Calculated values (r2SCAN, VASP) of the net spin moments per atom for 14 crystals of four elements follow. Before these calculations, each structure was relaxed with PBE+U. The mean atomic mass column follows directly from each formula.

| crystal | structure | mean atomic mass (u) | net moment per atom (μB) |
|---|---|---|---|
| Co3Cu2MoO8 | R-3m | 37.7 | 0.784 |
| Na2Mn2Sb2O7 | P-3m1 | 39.3 | 0.615 |
| BaTi2Mn2O9 | Pmmn | 34.8 | 0.429 |
| Cr2NiS2O10 | P-1 | 25.8 | 0.266 |
| V4Cd2O9F2 | Cm | 35.9 | 0.236 |
| Rb6FeGe2O8 | P-1 | 49.5 | 0.235 |
| Nb2CoHg2O8 | C2/c | 59.5 | 0.231 |
| Li6TiMn2F18 | P-3m1 | 20.0 | 0.222 |
| RbCoNiF6 | Imma | 35.2 | 0.218 |
| LaYNi2O6 | Pmc2_1 | 44.1 | 0.200 |
| NaLa4NiO8 | Cmmm | 54.7 | 0.071 |
| Al2CdCo2O7 | C2/c | 33.0 | 0.000 |
| LiFeCO4 | Pnma | 19.8 | 0.000 |
| CsK2Ni2F7 | I4/mmm | 38.5 | 0.000 |

For the 3 crystals that contain manganese, the mean net spin moment per atom is 0.422 μB, against 0.204 μB for the others. In this table, net spin moment per atom and mean atomic mass show no clear relation.